The volume per atom, band gap and density of crystals of space group Cmc2_1 that contain sulfur

The table below lists the volume per atom, band gap and density of 10 crystals of space group Cmc2_1 that contain sulfur, all calculated with PBE in the unnamed code.

```json
[
  {"crystal": "Zn3Se2S", "volume per atom (Å³)": 22.4, "band gap (eV)": 1.47, "density (g/cm³)": 4.8},
  {"crystal": "Zr3S2", "volume per atom (Å³)": 20.1, "band gap (eV)": 0.00, "density (g/cm³)": 5.6},
  {"crystal": "Ge2Bi2S", "volume per atom (Å³)": 31.6, "band gap (eV)": 0.00, "density (g/cm³)": 6.2},
  {"crystal": "Be3Te2S", "volume per atom (Å³)": 19.6, "band gap (eV)": 2.56, "density (g/cm³)": 4.4},
  {"crystal": "BeCd2S3", "volume per atom (Å³)": 21.4, "band gap (eV)": 1.96, "density (g/cm³)": 4.3},
  {"crystal": "Mg2ZnS3", "volume per atom (Å³)": 22.1, "band gap (eV)": 2.97, "density (g/cm³)": 2.6},
  {"crystal": "MgCd2S3", "volume per atom (Å³)": 25.0, "band gap (eV)": 1.83, "density (g/cm³)": 3.8},
  {"crystal": "Cd3SeS2", "volume per atom (Å³)": 27.2, "band gap (eV)": 0.91, "density (g/cm³)": 4.9},
  {"crystal": "Mg2CdS3", "volume per atom (Å³)": 24.0, "band gap (eV)": 2.56, "density (g/cm³)": 3.0},
  {"crystal": "ZnCd2SeS2", "volume per atom (Å³)": 25.1, "band gap (eV)": 1.11, "density (g/cm³)": 4.8}
]
```

A higher density mostly goes together with a smaller band gap in this table, although some crystals depart from this. One departure from the rule is found in Be3Te2S, whose density of 4.4 g/cm³ is higher than the 3.8 g/cm³ of MgCd2S3, while its band gap of 2.56 eV is larger than the 1.83 eV of MgCd2S3. Taking the 3 crystals that contain magnesium on their own, we find a mean density of 3.1 g/cm³. For the remaining crystals the mean is 5.0 g/cm³. The density spans a range from 2.6 g/cm³ for Mg2ZnS3 up to 6.2 g/cm³ for Ge2Bi2S.